### A table of effective hole mass and minimum direct gap for crystals that contain tantalum

For this exercise we took 14 crystals that contain tantalum and calculated their effective hole mass and minimum direct gap with PBE, using ABINIT. The results are in the table.

```
crystal,hole mass (mₑ),minimum direct gap (eV)
TaAlO4 (Cmmm),1.722,2.0
K2TaNbO6 (P4mm),1.554,2.4
LiTaO3 (R-3),1.836,4.5
LiTa2HO6 (R3),1.875,3.7
TiTaAlO6 (P4_2nm),2.016,2.1
ScTaO4 (Cmmm),2.227,2.7
KTaO3 (R-3),2.318,4.6
ScTiTaO6 (P4_2nm),2.340,2.5
Li2TaNbO6 (R-3),1.781,3.0
TiTaGaO6 (P4_2nm),1.907,1.9
CsLiTa2O6 (Pmm2),1.486,3.5
YTaO4 (Cmmm),2.471,2.8
Ta2O5 (Pmm2),1.882,2.7
ScTaO4 (P2_1/c),1.410,3.7
```

The largest minimum direct gap in the table belonged to KTaO3, with 4.6 eV, and the smallest to TiTaGaO6, with 1.9 eV. We looked for a trend between the effective hole mass and the minimum direct gap and did not find one in this table. It was also useful to average by group. For the 3 crystals that contain titanium, the mean minimum direct gap came to 2.2 eV, compared with 3.2 eV for the remaining crystals.